## Computed densities of states near the Fermi level of crystals that contain selenium

The following 14 crystals that contain selenium were calculated with LAK in VASP 6.6.1. The table gives their densities of states near the Fermi level. Geometries come from a prior relaxation with r2SCAN+D3(BJ). Unlike the other columns, the mean atomic mass follows from the formula alone.

| crystal | structure | mean atomic mass (u) | DOS within 0.2 eV of the Fermi level (states/eV per atom) |
|---|---|---|---|
| ReWTe2Se2 | P-6m2 | 130.5 | 0.482 |
| TaWTe2Se2 | P-6m2 | 129.7 | 0.609 |
| PtSe2 | CdI2 type | 117.7 | 0.083 |
| ReMoTe2Se2 | P3m1 | 115.9 | 0.612 |
| TaMoTe2Se2 | P3m1 | 115.0 | 0.464 |
| NbWTe2Se2 | P-6m2 | 115.0 | 0.653 |
| TiWTe2Se2 | P-6m2 | 107.5 | 0.277 |
| NbMoTe2Se2 | P3m1 | 100.3 | 0.509 |
| ReSeS | R3m | 99.1 | 0.879 |
| TaSeS | R3m | 97.3 | 0.737 |
| ZrTaSnSe6 | P3m1 | 96.1 | 0.292 |
| TiMoTe2Se2 | P3m1 | 92.8 | 0.210 |
| ZrSe2 | fluorite | 83.1 | 0.286 |
| ReSnSeS3 | P3m1 | 80.0 | 0.343 |

Knowing the density of states near the Fermi level of a crystal here says little about its mean atomic mass.